Calculations with PBE in FLEUR give the band gaps shown here. The set holds 12 crystals of space group R-3c. Each crystal structure was first relaxed with LDA, then used in these calculations. One column is different. The mean atomic mass comes from the formula, not from the calculations.

| crystal | mean atomic mass (u) | band gap (eV) |
|---|---|---|
| TaCuO3 | 58 | 0.8 |
| LaGaO3 | 51 | 4.1 |
| LaCoO3 | 49 | 0.0 |
| LaScO3 | 46 | 4.1 |
| Y2O3 | 45 | 4.6 |
| NbCuO3 | 41 | 0.4 |
| YCoO3 | 39 | 0.4 |
| Ga2O3 | 37 | 3.1 |
| LiNbO3 | 30 | 2.7 |
| Ti2O3 | 29 | 0.0 |
| Sc2O3 | 28 | 4.3 |
| Al2O3 | 20 | 6.5 |

In this table, band gap and mean atomic mass show no clear relation.